The table below collects the density, minimum optical phonon frequency and volume per atom of 9 crystals that contain niobium, all of which were calculated at the MACE-MPA-0 level with MACE.

| crystal | structure | density (g/cm³) | min. optical phonon at Γ (cm⁻¹) | volume per atom (Å³) |
|---|---|---|---|---|
| Sr4NbRhO8 | C2/m | 5.426 | 56.4 | 14.7 |
| Nb2WMo2 | I4/mmm | 11.163 | 95.4 | 16.7 |
| NbSiO4 | R-3m | 5.495 | −209.5 | 9.3 |
| ZrHf2Nb2N5 | R-3m | 10.178 | 72.0 | 11.5 |
| K6TaNbSe16 | C2 | 3.881 | 14.3 | 31.6 |
| Nb6HgSn | Pm-3 | 9.628 | 73.9 | 18.9 |
| Ba2LaNbCu2O8 | P4/mmm | 6.407 | 35.5 | 14.1 |
| ZrHf2NbO8 | R3m | 8.465 | 81.9 | 10.9 |
| Nb2WCN2 | P-6m2 | 10.560 | 84.8 | 10.7 |

On the whole, the density and the minimum optical phonon frequency rise together: where the density is higher, the minimum optical phonon frequency is usually higher too. One departure from the trend concerns ZrHf2Nb2N5 and ZrHf2NbO8. Although the density of ZrHf2Nb2N5 is higher, at 10.178 g/cm³ compared with 8.465 g/cm³, its minimum optical phonon frequency is lower, 72.0 cm⁻¹ against 81.9 cm⁻¹. The comparison of Sr4NbRhO8 and NbSiO4 is instructive: their densities, 5.426 g/cm³ and 5.495 g/cm³, nearly coincide, yet their minimum optical phonon frequencies of 56.4 cm⁻¹ and −209.5 cm⁻¹ are clearly apart. In the table of phonon frequencies, negative values denote imaginary frequencies, and their presence indicates that the structure is not stable in this form.